Results for crystals that contain oxygen: mean nearest-neighbour distance and band gap

Calculations with PBEsol+D3, performed in SIESTA 5.4.2, provide the mean nearest-neighbour distance and band gap of the 10 crystals that contain oxygen tabulated below. With PBEsol+D3, calculated band gaps tend to be smaller than the measured values.

| crystal | structure | mean nearest-neighbour distance (Å) | band gap (eV) |
|---|---|---|---|
| Rb4KNaAu2O2 | P4/mmm | 2.7279 | 0.235 |
| Ca6Si2SO | C2/m | 2.5047 | 0.547 |
| KLaSn2O6 | P4/mmm | 2.1952 | 1.061 |
| Mg5ZnO6 | C2/m | 2.0997 | 3.637 |
| SbOF | Pnma | 2.0644 | 2.981 |
| Ag2O | Pn-3m | 2.0423 | 0.000 |
| ZnGa2O4 | spinel | 1.9748 | 2.578 |
| La2B4BrClO8 | P1 | 1.6719 | 4.118 |
| SiO2 | P6_3/mmc | 1.6162 | 6.102 |
| MgCO3 | R-3c | 1.4573 | 4.933 |

The mean nearest-neighbour distance ranges from 1.4573 Å for MgCO3 to 2.7279 Å for Rb4KNaAu2O2. The band gap and the mean nearest-neighbour distance show a broad tendency to run in opposite directions. Crystals with a larger band gap mostly have a smaller mean nearest-neighbour distance. The trend does not hold for all pairs. The band gap of KLaSn2O6 is larger than that of Ag2O (1.061 eV against 0.000 eV), but its mean nearest-neighbour distance is larger (2.1952 Å against 2.0423 Å). Another case of this kind concerns Mg5ZnO6 and ZnGa2O4. The band gap of Mg5ZnO6, at 3.637 eV, is larger than the 2.578 eV found for ZnGa2O4. Nevertheless, its mean nearest-neighbour distance is larger, with 2.0997 Å compared with 1.9748 Å.